### Outward shift of the neighbours, defect formation energy and maximum shift of a host atom in point defects in crystals that contain sulfur, calculated values

Listed below are 13 point defects in crystals that contain sulfur with their outward shift of the neighbours, defect formation energy and maximum shift of a host atom, all calculated in VASP with PBE+D3(BJ).

\begin{tabular}{lrrrrr}
\hline
crystal & crystal structure & defect & mean outward shift of neighbours (Å) & defect formation energy (eV) & max. shift of a host atom (Å) \\
\hline
TiSnSeS3 & Pm & S vacancy (site 1 of 3), cell of 23 atoms & 0.366 & 0.940 & 0.40 \\
ZrSn2S6 & C2/m & Sn vacancy, cell of 26 atoms & 0.143 & 3.029 & 1.27 \\
PtS2 & CdI2 type & S-on-Pt antisite, cell of 27 atoms & 0.088 & 0.730 & 0.10 \\
ZrWSeS3 & P3m1 & Zr-on-W antisite, cell of 24 atoms & 0.083 & -1.500 & 0.19 \\
NbWS4 & Pmma & S-on-W antisite, cell of 24 atoms & 0.078 & 4.302 & 0.19 \\
ZrHfS4 & P-3m1 & S vacancy (next to 3 Hf), +1.5\% biaxial strain in the (0001) plane, cell of 23 atoms & 0.078 & 4.375 & 0.08 \\
ZrHf3S8 & C2/m & S vacancy (site 3 of 4), cell of 23 atoms & 0.059 & 4.254 & 0.06 \\
WMo3Se2S6 & P3m1 & Mo vacancy (site 1 of 3), cell of 35 atoms & 0.053 & 6.835 & 0.08 \\
W2Se3S & P-6m2 & Se-on-S antisite, cell of 36 atoms & 0.043 & 0.520 & 0.05 \\
NbMo3S8 & Pmm2 & Nb-on-Mo antisite (site 2 of 3), cell of 24 atoms & 0.030 & -0.428 & 0.03 \\
Ta2WMoS8 & Pmm2 & Mo-on-Ta antisite (site 1 of 2), cell of 24 atoms & -0.029 & 0.414 & 0.03 \\
ZrSnSe2S2 & Pm & S-on-Se antisite (next to 2 Sn and 1 Zr), cell of 24 atoms & -0.040 & -0.301 & 0.07 \\
WTeS & P3m1 & Te vacancy (site 3 of 4), cell of 35 atoms & -0.076 & 2.210 & 0.10 \\
\hline
\end{tabular}

Where the maximum shift of a host atom is larger, the outward shift of the neighbours is usually larger as well. One exception is the Te vacancy in WTeS. It has a larger maximum shift of a host atom than the S vacancy in ZrHf3S8, 0.10 Å against 0.06 Å, but a smaller outward shift of the neighbours, −0.076 Å against 0.059 Å. Averaged over the 3 crystals that contain tin, the maximum shift of a host atom is 0.58 Å, against 0.09 Å for the rest. All defects are treated as neutral. Their energies refer to atoms exchanged with the pure elements.